## Calculated lattice parameter b, Young's modulus and lattice parameter a of crystals of space group P2/m that contain sulfur

I calculated the lattice parameter b, Young's modulus and lattice parameter a of 7 crystals of space group P2/m that contain sulfur with SevenNet-l3i5+D3(BJ) in SevenNet and list the results in the table below.

| crystal | b (Å) | Young's modulus (GPa) | a (Å) |
|---|---|---|---|
| HfPtS4 | 3.57 | 68 | 5.542 |
| TiPtS4 | 3.47 | 72 | 5.404 |
| Hf3TiS8 | 3.55 | 75 | 8.385 |
| Hf3PtS8 | 3.59 | 61 | 8.248 |
| Bi4Se3S3 | 4.08 | 39 | 7.033 |
| PtSnS4 | 3.62 | 62 | 5.420 |
| Bi4Te4SO | 4.14 | 40 | 7.135 |

Within this table, the lattice parameter a and the lattice parameter b appear to be unrelated.